# Calculated net spin moments per atom of crystals of space group P4/mmm

Using GPAW 26.7.0, the net spin moments per atom of 10 crystals of space group P4/mmm were calculated with LDA. The results are set out in the table below. Before these calculations, the structures were relaxed with PBEsol. Note the difference in kind: the mean atomic mass comes from the formula, not from the calculations.

```
crystal   mean atomic mass (u)  net moment per atom (μB)
Ta2CoRu                    130                      0.00
Y2CoAg                      86                      0.05
CoCu6Pt                     79                      0.17
Al5CoW2                     70                      0.19
MnZn2                       62                      0.87
AlFe2Rh                     60                      1.04
FeCo7                       59                      1.63
MnFeNi6                     58                      1.16
AlFeCo2                     50                      1.17
MnAl2Ni3                    47                      0.68
```

No crystal in the table exceeds FeCo7 in net spin moment per atom, which reaches 1.63 μB there, and none falls below Ta2CoRu, at 0.00 μB. By and large, the net spin moment per atom falls as the mean atomic mass rises in this table, so that a higher mean atomic mass usually means a smaller net spin moment per atom. Compare FeCo7 with MnAl2Ni3. The mean atomic mass of FeCo7 is 59 u, that of MnAl2Ni3 47 u, and yet the net spin moment per atom of FeCo7 (1.63 μB) is larger than that of MnAl2Ni3 (0.68 μB).